# Calculated lattice parameter a, density and Debye temperature for crystals of space group Fm-3m that contain oxygen

Table of lattice parameter a, density and Debye temperature, calculated with MACE-MPA-0+D3(BJ) in MACE, covering 19 crystals of space group Fm-3m that contain oxygen.

| crystal | a (Å) | density (g/cm³) | elastic Debye temperature (K) |
|---|---|---|---|
| Ca6SiGeO2 | 9.4301 | 3.0 | 474.7 |
| Ba2TaBiO6 | 8.6565 | 7.8 | 339.8 |
| Ba2BiSbO6 | 8.6383 | 7.2 | 375.8 |
| Ba2ZrPbO6 | 8.5504 | 7.1 | 416.1 |
| Ba2GdSbO6 | 8.5158 | 7.0 | 433.2 |
| BaSrZr2O6 | 8.4082 | 5.6 | 538.7 |
| Sr2ScNbO6 | 8.1424 | 5.0 | 587.2 |
| SrCaSn2O6 | 8.1276 | 5.7 | 546.7 |
| Sr2YFeO6 | 8.1109 | 5.2 | 480.3 |
| Sr2ZrPdO6 | 8.0993 | 5.9 | 477.7 |
| TiSnPb2O6 | 8.0458 | 8.6 | 284.2 |
| Sr2LuFeO6 | 8.0381 | 6.4 | 458.3 |
| Ba2TaAlO6 | 7.9972 | 7.5 | 518.8 |
| BaSrTi2O6 | 7.9284 | 5.6 | 644.5 |
| Sr2HfGeO6 | 7.9123 | 7.0 | 554.4 |
| BaCaTi2O6 | 7.8802 | 5.0 | 678.5 |
| SrTi2SnO6 | 7.8429 | 5.5 | 624.0 |
| SrMgTi2O6 | 7.7436 | 4.3 | 696.8 |
| TiCd2SiO6 | 7.4349 | 6.4 | 598.7 |

There is a general tendency here for a larger lattice parameter a to go with a lower Debye temperature. Compare Ca6SiGeO2 with TiSnPb2O6: Ca6SiGeO2 has the larger lattice parameter a (9.4301 Å against 8.0458 Å) but the higher Debye temperature (474.7 K against 284.2 K). The highest Debye temperature in the table is that of SrMgTi2O6 (696.8 K), the lowest that of TiSnPb2O6 (284.2 K).